## Substitution energy, density of states near the Fermi level, change in volume per atom and distance to the site's neighbours for a set of manganese-doped crystals

The table below lists the substitution energy, density of states near the Fermi level, change in volume per atom and distance to the site's neighbours of 10 manganese-doped crystals, all calculated with HSE06 in the unnamed plane-wave code.

```
crystal,crystal structure,defect,substitution energy (eV),DOS within 0.4 eV of the Fermi level (states/eV per atom),change in volume (%),mean distance to neighbours (Å)
Cr23C6,Fm-3m,"Mn-doped, cell of 29 atoms",0.93,0.51,-0.266,2.0303
VRh,P4/mmm,"Mn-doped, cell of 32 atoms",1.76,0.62,-0.222,2.5722
WB2,P6_3/mmc,"Mn-doped, cell of 48 atoms",2.37,0.22,-0.947,2.2927
Al4Ni3Rh,P4/mmm,"Mn-doped, cell of 32 atoms",2.38,0.34,-0.033,2.4511
CuRh2Si,Heusler,"Mn-doped, cell of 32 atoms",-0.88,0.23,0.779,2.5423
Ti,P6/mmm,"Mn-doped, cell of 36 atoms",1.67,0.62,-0.603,2.7845
RuSi,CsCl type,"Mn-doped, cell of 32 atoms",2.25,0.10,-1.002,2.4370
Al5Mo,P6_322,"Mn-doped, cell of 36 atoms",3.02,0.17,-1.126,2.7363
Nb4WMo3,P4/mmm,"Mn-doped, cell of 32 atoms",1.82,0.57,-0.731,2.7332
Ti2Rh,I4/mmm,"Mn-doped, cell of 27 atoms",0.90,0.38,0.161,2.9034
```

- Of all the crystals here, Mn-doped CuRh2Si has the largest change in volume per atom (0.779 %), while Mn-doped Al5Mo has the smallest (-1.126 %).
- On the whole, the change in volume per atom falls as the substitution energy rises: where the substitution energy is higher, the change in volume per atom is usually smaller.
- You can see an exception in Mn-doped Al4Ni3Rh and Mn-doped Ti: Mn-doped Al4Ni3Rh has the higher substitution energy of the two, 2.38 eV compared with 1.67 eV, and still its change in volume per atom (-0.033 %) is larger than that of Mn-doped Ti (-0.603 %).
- With substitution energies of 2.37 eV and 2.38 eV, Mn-doped WB2 and Mn-doped Al4Ni3Rh are practically alike in this respect, but their changes in volume per atom of -0.947 % and -0.033 % are clearly apart.